Here are 17 crystals of two elements with their transverse speed of sound, maximum zone-centre phonon frequency without LO shift and Grüneisen parameter. None of these numbers were measured. They come from PBEsol calculations run in VASP 6.6.1.

```
crystal	structure	transverse speed of sound (km/s)	max. phonon at Γ, no LO shift (cm⁻¹)	Grüneisen parameter at 300 K
MoP	I4_1md	4.03	438	1.51
FeSe2	Pa-3	3.83	314	1.57
SrI2	fluorite	1.33	88	2.05
CO2	I-42d	6.26	1089	0.71
HfW2	cubic Laves	2.42	276	1.47
VAl3	I4/mmm	5.25	392	1.54
InAs	rock salt	2.02	122	2.16
Pd3Sn	Cu3Au type	2.42	207	2.56
LiBr	rock salt	2.29	181	1.92
RuS2	Pa-3	4.58	438	1.50
MoSi2	P6_222	5.00	416	1.73
HfAg	P4/nmm	2.15	166	1.76
HfAl3	Cu3Au type	3.27	320	1.66
Cu2Pt	Immm	2.09	220	2.18
Si3Pb	Fmm2	2.48	460	0.36
MgO	rock salt	5.96	393	1.57
CrB	Cmcm	6.06	841	1.51
```

Crystals with a larger Grüneisen parameter mostly have a lower maximum zone-centre phonon frequency without LO shift. The rule is not strict, though. The tendency does not hold for MoSi2 and HfW2. With 1.73 against 1.47, MoSi2 has the larger Grüneisen parameter, but with 416 cm⁻¹ against 276 cm⁻¹, its maximum zone-centre phonon frequency without LO shift is higher. RuS2 and CrB have nearly the same Grüneisen parameter, 1.50 and 1.51. Their maximum zone-centre phonon frequency without LO shift differs clearly, though: 438 cm⁻¹ against 841 cm⁻¹.